This file covers 16 crystals that contain titanium. Their minimum direct gap and mean nearest-neighbour distance are results of calculations with PBE in VASP 6.6.1, not measured values. Mean atomic masses are included for reference. They follow from the formula of each crystal.

```json
[
  {"crystal": "PbTiO3 (R32)", "minimum direct gap (eV)": 0.60, "mean nearest-neighbour distance (Å)": 2.07, "mean atomic mass (u)": 61},
  {"crystal": "Hf3TiO8 (Amm2)", "minimum direct gap (eV)": 2.86, "mean nearest-neighbour distance (Å)": 2.00, "mean atomic mass (u)": 59},
  {"crystal": "HfTiCd2O6 (I4/m)", "minimum direct gap (eV)": 1.46, "mean nearest-neighbour distance (Å)": 2.06, "mean atomic mass (u)": 55},
  {"crystal": "TiAg2WO6 (R3)", "minimum direct gap (eV)": 1.84, "mean nearest-neighbour distance (Å)": 1.98, "mean atomic mass (u)": 54},
  {"crystal": "SrZrTiPbO6 (Pmm2)", "minimum direct gap (eV)": 2.77, "mean nearest-neighbour distance (Å)": 2.07, "mean atomic mass (u)": 53},
  {"crystal": "K2TiPbO4 (I-4m2)", "minimum direct gap (eV)": 0.92, "mean nearest-neighbour distance (Å)": 2.26, "mean atomic mass (u)": 50},
  {"crystal": "Zr2HfTiO8 (P-4m2)", "minimum direct gap (eV)": 2.30, "mean nearest-neighbour distance (Å)": 2.03, "mean atomic mass (u)": 45},
  {"crystal": "SrTiO3 (P4/mbm)", "minimum direct gap (eV)": 1.89, "mean nearest-neighbour distance (Å)": 2.13, "mean atomic mass (u)": 37},
  {"crystal": "SrCaZrTiO6 (P4/n)", "minimum direct gap (eV)": 2.77, "mean nearest-neighbour distance (Å)": 2.10, "mean atomic mass (u)": 36},
  {"crystal": "ZrTiO4 (P4/mmm)", "minimum direct gap (eV)": 1.42, "mean nearest-neighbour distance (Å)": 2.14, "mean atomic mass (u)": 34},
  {"crystal": "TiGa2O5 (C2/c)", "minimum direct gap (eV)": 2.49, "mean nearest-neighbour distance (Å)": 1.93, "mean atomic mass (u)": 33},
  {"crystal": "BaTiSi3O9 (P-6c2)", "minimum direct gap (eV)": 3.14, "mean nearest-neighbour distance (Å)": 1.74, "mean atomic mass (u)": 30},
  {"crystal": "TiO2 (P6_3/mmc)", "minimum direct gap (eV)": 3.25, "mean nearest-neighbour distance (Å)": 1.82, "mean atomic mass (u)": 27},
  {"crystal": "Ca2TiSiO6 (Fm-3m)", "minimum direct gap (eV)": 2.41, "mean nearest-neighbour distance (Å)": 1.98, "mean atomic mass (u)": 25},
  {"crystal": "TiSiO4 (P-3m1)", "minimum direct gap (eV)": 3.23, "mean nearest-neighbour distance (Å)": 1.70, "mean atomic mass (u)": 23},
  {"crystal": "TiSiO4 (Cc)", "minimum direct gap (eV)": 3.85, "mean nearest-neighbour distance (Å)": 1.69, "mean atomic mass (u)": 23}
]
```

- The minimum direct gap ranges from 0.60 eV for PbTiO3 to 3.85 eV for TiSiO4 (Cc).
- Across the table, the mean nearest-neighbour distance mostly falls as the minimum direct gap rises, though not in every case.
- One case that departs from this is SrCaZrTiO6, whose minimum direct gap of 2.77 eV exceeds the 1.84 eV of TiAg2WO6, while its mean nearest-neighbour distance of 2.10 Å is larger than the 1.98 Å of TiAg2WO6.
- Hf3TiO8 and TiGa2O5 also do not follow the tendency. The minimum direct gap of Hf3TiO8 is 2.86 eV and that of TiGa2O5 is 2.49 eV, so Hf3TiO8 has the larger minimum direct gap. Its mean nearest-neighbour distance, however, is 2.00 Å, which is larger than the 1.93 Å of TiGa2O5.
- Averaged over the 4 crystals that contain silicon, the minimum direct gap is 3.16 eV, while the remaining crystals average 2.05 eV.